# Density of states near the Fermi level and mean nearest-neighbour distance of films with (001) faces that contain cobalt, a worked exercise

The density of states near the Fermi level and mean nearest-neighbour distance of 13 films with (001) faces that contain cobalt appear in the table that follows. They come from calculations with r2SCAN, carried out in the unnamed code.

```
crystal             crystal structure                     film  DOS within 0.2 eV of the Fermi level (states/eV per atom)  mean nearest-neighbour distance (Å)
CoRuMoB4(001)                       –  12 Å, Ru at the surface                                                       0.32                               1.9595
CoNi3Si4(001)                       –  11 Å, Co at the surface                                                       0.34                               2.2465
CoNiSi4(001)                     C2/m                   12.9 Å                                                       0.34                               2.2819
Co2PtSi6(001)                    Immm                   17.3 Å                                                       0.35                               2.3018
Co2MoB4(001)                     Immm                   12.3 Å                                                       0.36                               1.9238
CoNi2RuSi2Ge2(001)                  –   9 Å, Ru at the surface                                                       0.37                               2.3470
CoNi2PtSi2Ge2(001)                  –   9 Å, Pt at the surface                                                       0.44                               2.3546
CoNiSi2(001)                     P2_1                    8.9 Å                                                       0.47                               2.2887
HfCo4Ge6(001)                   I-42m                    8.5 Å                                                       0.50                               2.3426
Al2Co(001)                     I4/mmm                   12.4 Å                                                       0.72                               2.4702
Co3Ni2Pt(001)                I4_1/amd                    5.3 Å                                                       0.87                               2.5379
FeCo4Ni4(001)                  I4/mmm                    6.9 Å                                                       1.02                               2.4285
AlCo(001)                       P2_13                    6.9 Å                                                       1.04                               2.2932
```

The mean nearest-neighbour distance and the density of states near the Fermi level broadly rise together: the crystals with a larger mean nearest-neighbour distance are, for the most part, those with a higher density of states near the Fermi level. This does not hold for every pair. Although the mean nearest-neighbour distance of CoNi2PtSi2Ge2(001) (2.3546 Å) is larger than that of AlCo(001) (2.2932 Å), the density of states near the Fermi level of CoNi2PtSi2Ge2(001) is lower: 0.44 states/eV per atom against 1.04 states/eV per atom.